# How crystals of three elements differ in mean nearest-neighbour distance, net spin moment per atom and density

For 8 crystals of three elements, the mean nearest-neighbour distance, net spin moment per atom and density shown below come from calculations with r2SCAN, run in VASP. Unlike the other columns, the mean atomic mass needs no calculation, since the formula alone fixes it.

| crystal | mean nearest-neighbour distance (Å) | net moment per atom (μB) | mean atomic mass (u) | density (g/cm³) |
|---|---|---|---|---|
| TiIrO3 (R3c) | 1.99 | 0.200 | 57.62 | 8.846 |
| AlFeO3 (R3c) | 1.89 | 1.000 | 26.16 | 4.691 |
| MnPtGe (P4_2/mmc) | 2.60 | 1.460 | 107.55 | 10.023 |
| MoPO5 (P4/n) | 1.57 | 0.143 | 29.56 | 4.214 |
| TiTaO4 (I-4m2) | 1.99 | 0.136 | 48.80 | 6.457 |
| Co2Cu2Ag (R-3m) | 2.50 | 0.727 | 70.57 | 9.378 |
| Mn3GaCo4 (Cmmm) | 2.46 | 1.611 | 58.78 | 8.455 |
| Hf3VO8 (Cmmm) | 2.00 | 0.083 | 59.53 | 8.411 |

MnPtGe tops the list for mean nearest-neighbour distance with 2.60 Å, while MoPO5 comes last with 1.57 Å. Where the mean nearest-neighbour distance is larger, the mean atomic mass is mostly higher too. AlFeO3 and MoPO5 go against this tendency. AlFeO3 has the larger mean nearest-neighbour distance (1.89 Å against 1.57 Å), yet its mean atomic mass is lower than that of MoPO5: 26.16 u compared with 29.56 u.